Density of states near the Fermi level and surface energy for films with (11-20) faces that contain nitrogen

For 20 films with (11-20) faces that contain nitrogen, the table lists density of states near the Fermi level and surface energy as calculated at the PBE level in GPAW.

| crystal | crystal structure | film | DOS within 0.2 eV of the Fermi level (states/eV per atom) | surface energy (J/m²) |
|---|---|---|---|---|
| Ba2N(11-20) | R-3m | 8.1 Å | 0.4 | 0.2 |
| Ti2BrN(11-20) | P-6m2 | 4.6 Å | 0.9 | 0.5 |
| Ca2N(11-20) | R-3m | 9.0 Å | 0.3 | 0.8 |
| Ti2NCl(11-20) | P-6m2 | 9.0 Å | 0.7 | 0.9 |
| TiNbN2(11-20) | P3m1 | 9.6 Å | 0.5 | 1.2 |
| AlWN2(11-20) | P3m1 | 7.5 Å | 0.2 | 1.2 |
| TaFeN2(11-20) | P-6m2 | 5.9 Å | 0.7 | 1.4 |
| NbMoN2(11-20) | P-6m2 | 8.9 Å | 0.4 | 1.6 |
| VWCN(11-20) | R3m | 7.6 Å | 0.6 | 2.2 |
| ZrNbN2(11-20) | P-6m2 | 6.1 Å | 0.6 | 2.3 |
| HfNbN2(11-20) | P-6m2 | 4.6 Å | 0.7 | 2.3 |
| TaWN2(11-20) | P-6m2 | 4.4 Å | 0.9 | 2.5 |
| TaW2MoN4(11-20) | P3m1 | 7.2 Å | 0.6 | 2.5 |
| Nb3VN4(11-20) | P-6m2 | 5.8 Å | 0.7 | 2.7 |
| ZrHfCN(11-20) | P3m1 | 9.6 Å | 0.4 | 2.8 |
| NbVN2(11-20) | P-6m2 | 7.2 Å | 0.7 | 2.8 |
| TaNbCN(11-20) | R3m | 4.7 Å | 0.6 | 2.8 |
| NbN(11-20) | WC type | 10.4 Å | 0.5 | 2.9 |
| ZrTaCN(11-20) | P3m1 | 9.4 Å | 0.4 | 2.9 |
| Zr2CN(11-20) | R-3m | 8.2 Å | 0.3 | 2.9 |

The density of states near the Fermi level and the surface energy do not follow each other in any clear way here. Mean surface energy: 0.9 J/m² for the 3 crystals that contain titanium, 2.2 J/m² for the rest.